Listed below are 10 crystals that contain ruthenium together with their maximum zone-centre phonon frequency without LO shift, mean nearest-neighbour distance and density. The values come from MACE-MPA-0 calculations performed in MACE 0.3.16.

```
crystal	max. phonon at Γ, no LO shift (cm⁻¹)	mean nearest-neighbour distance (Å)	density (g/cm³)
TiNb2Ru3 (P-3m1)	201	2.704	9.541
NiCuRu (I4mm)	216	2.538	10.071
Fe3Ru3S8 (R-3m)	328	2.189	5.475
TiAl2Ru (Heusler)	331	2.675	5.715
AlRhRu (P3m1)	338	2.579	9.087
Co2Ni2RuSi10 (R3m)	355	2.330	5.047
Ti4Ni3RuSi4 (Pm)	379	2.417	5.905
ZrRu6Si6 (P6/mmm)	382	2.437	7.670
NbRu3O8 (R-3)	598	2.019	7.007
Ru3PbO8 (C2/m)	618	1.993	7.394
```

Among the crystals listed, Ru3PbO8 has the highest maximum zone-centre phonon frequency without LO shift, at 618 cm⁻¹, while TiNb2Ru3 has the lowest, at 201 cm⁻¹. In general, the maximum zone-centre phonon frequency without LO shift falls as the mean nearest-neighbour distance rises, though not in every case. A case that does not fit is the comparison of ZrRu6Si6 (mean nearest-neighbour distance 2.437 Å, maximum zone-centre phonon frequency without LO shift 382 cm⁻¹) with Fe3Ru3S8 (mean nearest-neighbour distance 2.189 Å, maximum zone-centre phonon frequency without LO shift 328 cm⁻¹), where the larger mean nearest-neighbour distance is accompanied by a higher maximum zone-centre phonon frequency without LO shift.